Using UPET at the PET-OMAD-S level, the bulk modulus, linear thermal expansion coefficient at 300 K and Grüneisen parameter were computed for 9 crystals of space group C2/m that contain arsenic, and the table below reports them.

| crystal | bulk modulus (GPa) | linear thermal expansion at 300 K (×10⁻⁶/K) | Grüneisen parameter at 300 K |
|---|---|---|---|
| Ca6As2PI3 | 31.0 | 23.4 | 1.598 |
| Ca6AsP2I3 | 32.2 | 22.8 | 1.611 |
| BaMg2BiAs | 38.7 | 15.9 | 1.394 |
| BaMg2SbAs | 41.1 | 14.8 | 1.338 |
| BaSrCd4As4 | 49.2 | 15.6 | 1.480 |
| Mg3As2 | 54.1 | 17.8 | 1.561 |
| NbAs2 | 123.5 | 8.2 | 1.371 |
| TaAs2 | 134.6 | 6.8 | 1.239 |
| WAs2 | 149.1 | 7.3 | 1.369 |

Across the table, crystals with a higher bulk modulus mostly have a smaller linear thermal expansion coefficient at 300 K, although the link is not strict. The tendency does not hold for Mg3As2 and BaMg2SbAs. Here the crystal with the higher bulk modulus is Mg3As2 (54.1 GPa against 41.1 GPa), but the linear thermal expansion coefficient at 300 K of Mg3As2 (17.8 ×10⁻⁶/K) is larger than that of BaMg2SbAs (14.8 ×10⁻⁶/K). It should be kept in mind that these results do not show whether the crystals can all be made, as some are purely theoretical.